Formation energy and net spin moment per atom of crystals that contain titanium

Below are the formation energy and net spin moment per atom of 13 crystals that contain titanium. None of these numbers are measured. They come from PBE calculations done in SIESTA 5.4.2.

| crystal | formation energy (eV/atom) | net moment per atom (μB) |
|---|---|---|
| Hf2TiS6 (Immm) | -1.198 | 0.04 |
| TiIn3O6 (R3) | -1.875 | 0.02 |
| Ti3NbO8 (C222) | -2.971 | 0.03 |
| TiAlIn4As5P (Cm) | -0.267 | 0.08 |
| TiAg3 (Cu3Au type) | 0.205 | 0.54 |
| TiAl2Co (Heusler) | -0.285 | 0.36 |
| MgTi (P4/mmm) | 0.205 | 0.51 |
| Ti3VO8 (Cm) | -3.014 | 0.08 |
| TiTaCoRu (P4mm) | -0.397 | 0.39 |
| Ti3WO8 (Cmmm) | -2.868 | 0.07 |
| HfTiNbVN4 (P2/m) | -1.582 | 0.12 |
| Ti3WO8 (C222) | -2.743 | 0.12 |
| TiTa3O8 (P2/m) | -2.750 | 0.07 |

The mean formation energy is -2.704 eV/atom for the 6 crystals that contain oxygen and -0.474 eV/atom for all the others. Crystals with a higher formation energy tend to have a larger net spin moment per atom as well, though this is a tendency rather than a strict rule. An example that does not fit is TiIn3O6 against Ti3VO8: -1.875 eV/atom against -3.014 eV/atom in formation energy, but 0.02 μB against 0.08 μB in net spin moment per atom, so the net spin moment per atom of TiIn3O6 is smaller. Hf2TiS6 and Ti3WO8 (C222) are another exception: Hf2TiS6 has the higher formation energy of the two (-1.198 eV/atom against -2.743 eV/atom), yet its net spin moment per atom is smaller, at 0.04 μB compared with 0.12 μB for Ti3WO8 (C222). Calculations of this kind do not tell us whether all of these crystals can actually be made, and some of them exist only on paper.